## Computed shear modulus, bulk modulus and mean nearest-neighbour distance of crystals that contain niobium

Below are 9 crystals that contain niobium. Their shear modulus, bulk modulus and mean nearest-neighbour distance come from PET-MAD-S 1.6 calculations carried out in UPET 0.3.1. The formula alone fixes the mean atomic mass, so this column is not a calculated result.

| crystal | structure | shear modulus (GPa) | bulk modulus (GPa) | mean atomic mass (u) | mean nearest-neighbour distance (Å) |
|---|---|---|---|---|---|
| HfNbAl6 | C2/m | 98 | 115.96 | 54.2 | 2.728 |
| MgNb6In | P-4m2 | 9 | 132.23 | 87.1 | 2.725 |
| ZrTa3Nb2Sn2 | Pmm2 | 57 | 139.21 | 132.2 | 2.734 |
| Nb6AuIr | Pm-3 | 38 | 167.31 | 118.3 | 2.648 |
| Ti2NbRu4W | Pmmm | 72 | 193.97 | 97.1 | 2.658 |
| TaNbC2 | Imma | 133 | 233.32 | 74.5 | 2.229 |
| Hf3TaNb2C6 | P-3m1 | 173 | 249.01 | 81.2 | 2.260 |
| Ta3NbC4 | Pm-3m | 138 | 252.05 | 85.5 | 2.233 |
| TaNbVN3 | P-6m2 | 229 | 288.55 | 61.1 | 2.164 |

A higher bulk modulus tends to go with a smaller mean nearest-neighbour distance in this table. The tendency does not hold for ZrTa3Nb2Sn2 and HfNbAl6. Although ZrTa3Nb2Sn2 has the higher bulk modulus, 139.21 GPa compared with 115.96 GPa, its mean nearest-neighbour distance of 2.734 Å is larger than the 2.728 Å of HfNbAl6. Among these crystals, HfNbAl6 has the lowest bulk modulus, 115.96 GPa, while that of TaNbVN3 is highest, 288.55 GPa.